## Computed elastic constant C44, effective electron mass and elastic constant C12 for a set of crystals that contain aluminium

Here we look at 11 crystals that contain aluminium. Their elastic constant C44, effective electron mass and elastic constant C12, as listed below, are results of calculations with r2SCAN, performed in the unnamed plane-wave code.

```
crystal                    C44 (GPa)  electron mass (mₑ)  C12 (GPa)
ScAlO3 (R32)                   108.0               2.015        166
LaAlO3 (cubic perovskite)      169.6               0.556        137
ScAlGaInO6 (R3)                 90.7               0.370        168
YAl3N4 (Pm-3m)                 211.5               0.333        135
Al2GaInO6 (R3)                 103.7               0.332        172
Al3Ga2InP6 (P31m)               40.0               0.314         58
Ca2AlAgTe4 (I-42m)               1.6               0.227         30
Cs2AlCuBr6 (Fm-3m)              19.5               0.223        146
AlGaInN3 (P6_3mc)               73.0               0.172        115
AlGaInAs3 (P6_3mc)              30.7               0.061         45
AlGa2In3As6 (P31m)              29.0               0.046         43
```

When we compare effective electron mass and elastic constant C44, we find that the two tend to rise together: a larger effective electron mass mostly goes with a higher elastic constant C44. Not every crystal fits this picture. For Ca2AlAgTe4 the effective electron mass is 0.227 mₑ, which is larger than the 0.061 mₑ of AlGaInAs3, but for AlGaInAs3 the elastic constant C44 is 30.7 GPa, and that of Ca2AlAgTe4, 1.6 GPa, is lower.

Of the crystals in the table, ScAlO3 has the largest effective electron mass, 2.015 mₑ, and AlGa2In3As6 has the smallest, 0.046 mₑ. Compare YAl3N4 with Al2GaInO6. With an effective electron mass of 0.333 mₑ and 0.332 mₑ respectively, they are very close in this respect, whereas the elastic constant C44 is 211.5 GPa for YAl3N4 and 103.7 GPa for Al2GaInO6. The 4 crystals that contain oxygen have a mean effective electron mass of 0.818 mₑ, while the others have a mean of 0.197 mₑ.